### Table of mean nearest-neighbour distance, energy above the bulk and band gap for sheets that contain scandium

This table holds the mean nearest-neighbour distance, energy above the bulk and band gap that I calculated for 10 sheets that contain scandium. The calculations were done with PBE+D3(BJ) in VASP 6.6.1.

| crystal | form | mean nearest-neighbour distance (Å) | energy above the bulk (J/m²) | band gap (eV) |
|---|---|---|---|---|
| ScAsTeSe2 | 3 layers | 2.72 | 0.940 | 0.00 |
| ScGaS3 | 3 layers | 2.34 | 0.619 | 0.00 |
| Sc2Te3 | 2 layers | 2.86 | 0.454 | 0.29 |
| ScVAs2Br2 | 2 layers | 2.51 | 0.435 | 0.54 |
| ScInSe3 | single layer | 2.59 | 0.431 | 0.81 |
| Sc4Te3Se3 | 2 layers | 2.71 | 0.422 | 0.46 |
| LaScTe3 | 3 layers | 2.88 | 0.411 | 0.00 |
| ScAuSeS | single layer | 2.48 | 0.410 | 0.29 |
| ScBi2SbTe4Se2 | 2 layers | 2.89 | 0.409 | 0.74 |
| ScCuAsCl | single layer | 2.47 | 0.402 | 0.00 |

The largest mean nearest-neighbour distance in the table belongs to ScBi2SbTe4Se2 (2.89 Å), the smallest to ScGaS3 (2.34 Å). No clear connection between the band gap and the mean nearest-neighbour distance shows up in these results.